# Crystals of space group I4/mmm that contain carbon, calculated density, formation energy and mean nearest-neighbour distance

Each row gives density, formation energy and mean nearest-neighbour distance for one of 9 crystals of space group I4/mmm that contain carbon. The numbers were calculated with PBE, using VASP 6.6.1.

| crystal | density (g/cm³) | formation energy (eV/atom) | mean nearest-neighbour distance (Å) |
|---|---|---|---|
| Cd4CF4 | 7.000 | −1.162 | 2.306 |
| Zr3Nb2C5 | 7.023 | −0.796 | 2.270 |
| Mg4CBr4 | 3.911 | −0.709 | 2.590 |
| Cd4CCl4 | 5.566 | −0.285 | 2.610 |
| V2WC3 | 9.284 | −0.283 | 2.056 |
| Nb2W2C3 | 11.525 | −0.178 | 2.144 |
| Cd4CBr4 | 6.398 | −0.114 | 2.694 |
| Cd4CI4 | 6.670 | 0.173 | 2.818 |
| ScRe5Sn2C2 | 13.833 | 0.282 | 2.264 |

Crystals with a higher density mostly have a smaller mean nearest-neighbour distance. Compare Cd4CI4 (density 6.670 g/cm³, mean nearest-neighbour distance 2.818 Å) with Mg4CBr4 (density 3.911 g/cm³, mean nearest-neighbour distance 2.590 Å). Here the crystal with the higher density has the larger mean nearest-neighbour distance. The series Cd4CF4 2.306 Å, Cd4CCl4 2.610 Å, Cd4CBr4 2.694 Å, Cd4CI4 2.818 Å changes one element down a group. The mean nearest-neighbour distance goes up with every step. Of all entries, Cd4CI4 has the largest mean nearest-neighbour distance, 2.818 Å. V2WC3 has the smallest one, 2.056 Å.